Below are 18 crystals of three elements with their density and volume per atom. The values were calculated with PBE, using VASP. The mean atomic mass is not an output of the calculations but is fixed by the formula.

<table>
<tr><th>crystal</th><th>structure</th><th>density (g/cm³)</th><th>mean atomic mass (u)</th><th>volume per atom (Å³)</th></tr>
<tr><td>HgPt3Ru</td><td>P4mm</td><td>11.8</td><td>177.4</td><td>24.9</td></tr>
<tr><td>Ta2AlN2</td><td>P-4m2</td><td>8.0</td><td>83.4</td><td>17.4</td></tr>
<tr><td>Ag3BiAs</td><td>P4/nmm</td><td>7.5</td><td>121.5</td><td>26.8</td></tr>
<tr><td>In3SbTe2</td><td>P6mm</td><td>6.2</td><td>120.2</td><td>32.2</td></tr>
<tr><td>Sn2TeSe</td><td>R-3m</td><td>6.1</td><td>111.0</td><td>30.2</td></tr>
<tr><td>Al3FeCo2</td><td>P4/mmm</td><td>6.0</td><td>42.4</td><td>11.7</td></tr>
<tr><td>ZrPd2Se5</td><td>Cmcm</td><td>5.8</td><td>87.4</td><td>24.9</td></tr>
<tr><td>Al4GaRu2</td><td>C2/m</td><td>5.7</td><td>54.3</td><td>15.8</td></tr>
<tr><td>CoSbH4</td><td>P6/mmm</td><td>5.3</td><td>30.8</td><td>9.7</td></tr>
<tr><td>Zr2Al3N5</td><td>I4/mmm</td><td>5.3</td><td>33.3</td><td>10.5</td></tr>
<tr><td>SrMo2Ge2</td><td>P4mm</td><td>5.1</td><td>85.0</td><td>27.6</td></tr>
<tr><td>AlB2As3</td><td>I4/mmm</td><td>5.0</td><td>45.6</td><td>15.2</td></tr>
<tr><td>Al3RuN</td><td>P4mm</td><td>4.6</td><td>39.2</td><td>14.1</td></tr>
<tr><td>Ti3NiSi4</td><td>R3</td><td>4.6</td><td>39.3</td><td>14.3</td></tr>
<tr><td>Sr2Be2Te3</td><td>R-3m</td><td>3.9</td><td>82.3</td><td>35.0</td></tr>
<tr><td>ZnBe4Se</td><td>P4mm</td><td>3.8</td><td>30.1</td><td>13.2</td></tr>
<tr><td>Al2SiCl2</td><td>I4/mmm</td><td>2.6</td><td>30.6</td><td>19.9</td></tr>
<tr><td>Li4HN</td><td>P6/mmm</td><td>0.8</td><td>7.1</td><td>15.3</td></tr>
</table>

In most cases, the crystal with the larger volume per atom also has the higher mean atomic mass. Sr2Be2Te3 and HgPt3Ru go against this. The volume per atom of Sr2Be2Te3 is larger (35.0 Å³ against 24.9 Å³), but its mean atomic mass is lower (82.3 u against 177.4 u). The mean volume per atom is 32.5 Å³ for the 3 crystals that contain tellurium and 17.4 Å³ for the remainder.